### Elastic constant C11 and bulk modulus for a set of crystals of two elements

For 15 crystals of two elements, the elastic constant C11 and bulk modulus were calculated with PET-MAD-S 1.6 using UPET, and the results are collected in the following table.

| crystal | structure | C11 (GPa) | bulk modulus (GPa) |
|---|---|---|---|
| V2W | cubic Laves | 327.9 | 205 |
| Sc2O3 | R-3c | 315.1 | 181 |
| TiC | zinc blende | 200.6 | 162 |
| Cu2O | Pn-3m | 145.8 | 128 |
| LaB6 | Pm-3m | 297.0 | 126 |
| MgO | zinc blende | 151.5 | 122 |
| Au2O | Pn-3m | 107.0 | 107 |
| InAu5 | R32 | 130.3 | 104 |
| ZrTe | WC type | 132.6 | 91 |
| Al3In | I4/mmm | 84.6 | 76 |
| Nb3Se4 | P6_3/m | 112.0 | 70 |
| YCu | CsCl type | 117.4 | 70 |
| MgS | wurtzite | 87.3 | 58 |
| Li9Ge4 | P6_3/mmc | 69.9 | 32 |
| Cs2Se | P6_3/mmc | 33.0 | 17 |

On the whole, a higher elastic constant C11 goes with a higher bulk modulus in this table. ZrTe and Au2O run against this tendency: the elastic constant C11 of ZrTe is higher (132.6 GPa against 107.0 GPa), yet its bulk modulus is lower (91 GPa against 107 GPa). Of all the entries, V2W reaches the highest bulk modulus and Cs2Se the lowest bulk modulus, at 205 GPa and 17 GPa respectively.